# Lattice parameter a, elastic constant C33 and transverse speed of sound across crystals of space group P3m1 that contain tin

We calculated the lattice parameter a, elastic constant C33 and transverse speed of sound of 7 crystals of space group P3m1 that contain tin with GFN1-xTB, using tblite 0.8.0, and collected the results in the table below.

```
crystal     a (Å)  C33 (GPa)  transverse speed of sound (km/s)
Si7Ge2Sn7  4.1922        117                               2.0
SiGeSn2    4.2475        108                               2.1
Si6GeSn5   4.1919        120                               2.1
Si2GeSn3   4.3082        102                               2.1
SiGe4Sn    4.1434        124                               2.4
Si4GeSn    4.0673        143                               3.0
Si4SnC5    3.1844        422                               5.4
```

On the whole, the elastic constant C33 and the transverse speed of sound rise together, though not in every case. Compare Si7Ge2Sn7 and Si2GeSn3. The elastic constant C33 is 117 GPa for Si7Ge2Sn7 and 102 GPa for Si2GeSn3, so Si7Ge2Sn7 has the higher elastic constant C33. Still, its transverse speed of sound of 2.0 km/s is lower than the 2.1 km/s of Si2GeSn3. The highest transverse speed of sound belongs to Si4SnC5 (5.4 km/s), the lowest transverse speed of sound to Si7Ge2Sn7 (2.0 km/s).